### Films that contain tantalum: calculated density of states near the Fermi level and mean nearest-neighbour distance

For 12 films that contain tantalum, the density of states near the Fermi level and mean nearest-neighbour distance were calculated with PBE using GPAW, and the results are collected in the table.

| crystal | crystal structure | film | DOS within 0.2 eV of the Fermi level (states/eV per atom) | mean nearest-neighbour distance (Å) |
|---|---|---|---|---|
| Ta2Mo3(001) | – | 8 Å, Ta at the surface | 1.17 | 2.704 |
| TaNbCN(010) | Cm | 9.0 Å | 0.57 | 2.148 |
| Ta2VC3(001) | Immm | 18.6 Å | 0.53 | 2.154 |
| TaNbC2(11-20) | P-6m2 | 5.6 Å | 0.27 | 2.084 |
| TaW(010) | – | 12 Å, Ta at the surface | 0.84 | 2.761 |
| Ta2Al3Cu3(100) | – | 8 Å, Cu at the surface | 0.90 | 2.621 |
| HfTaC2(001) | – | 9 Å, Ta at the surface | 0.19 | 2.191 |
| TaCu(11-20) | R-3m | 8.4 Å | 0.91 | 2.628 |
| Zr2Ta3C5(001) | – | 11 Å, Zr at the surface | 0.33 | 2.233 |
| Ta2CoMo(110) | Heusler | 8.9 Å | 0.86 | 2.634 |
| TiTaGe2(010) | Amm2 | 6.1 Å | 0.93 | 2.627 |
| TaNbSi(11-20) | – | 8 Å, Si at the surface | 0.82 | 2.508 |

- Across the table, the density of states near the Fermi level was generally higher for crystals whose mean nearest-neighbour distance was larger.
- Against this tendency, TaW(010) had a larger mean nearest-neighbour distance than TiTaGe2(010) (2.761 Å against 2.627 Å) but a density of states near the Fermi level that was lower (0.84 states/eV per atom against 0.93 states/eV per atom).
- HfTaC2(001) and TaNbCN(010) were a further exception: HfTaC2(001) had the larger mean nearest-neighbour distance of the two (2.191 Å against 2.148 Å), yet its density of states near the Fermi level was lower than that of TaNbCN(010) (0.19 states/eV per atom against 0.57 states/eV per atom).